Calculated band gap and density for crystals that contain bromine

Below are the band gap and density of 12 crystals that contain bromine, all computed with PBE+D3(BJ) using VASP.

| crystal | band gap (eV) | density (g/cm³) |
|---|---|---|
| WAsBr (P-3m1) | 0.00 | 9.550 |
| MoBiBr (P-6m2) | 0.00 | 9.274 |
| TiBr3 (R-3) | 0.00 | 4.504 |
| SnBr4 (I4/mmm) | 0.20 | 4.574 |
| ScNbP2Br2 (Pm) | 0.64 | 4.383 |
| CdIBr (P-4m2) | 1.85 | 4.817 |
| Hf2BrN2Cl (R3m) | 2.00 | 7.903 |
| Mg2PbBr6 (R3m) | 2.72 | 4.678 |
| ZrBr4 (P2/c) | 2.75 | 4.221 |
| Sc2Br3Cl3 (R3) | 3.03 | 3.240 |
| NaBBr4 (Cmcm) | 4.17 | 3.452 |
| BeBrCl (Pban) | 5.61 | 2.803 |

A larger band gap tends to go with a lower density. Hf2BrN2Cl and TiBr3 are an exception. With 2.00 eV against 0.00 eV, Hf2BrN2Cl has the larger band gap, yet its density of 7.903 g/cm³ is higher than the 4.504 g/cm³ of TiBr3. Mg2PbBr6 also deviates. Its band gap of 2.72 eV is larger than the 0.64 eV of ScNbP2Br2, but its density of 4.678 g/cm³ is higher than the 4.383 g/cm³ of ScNbP2Br2. Of all entries, WAsBr has the highest density (9.550 g/cm³) and BeBrCl the lowest density (2.803 g/cm³). PBE+D3(BJ) tends to give band gaps below the measured values.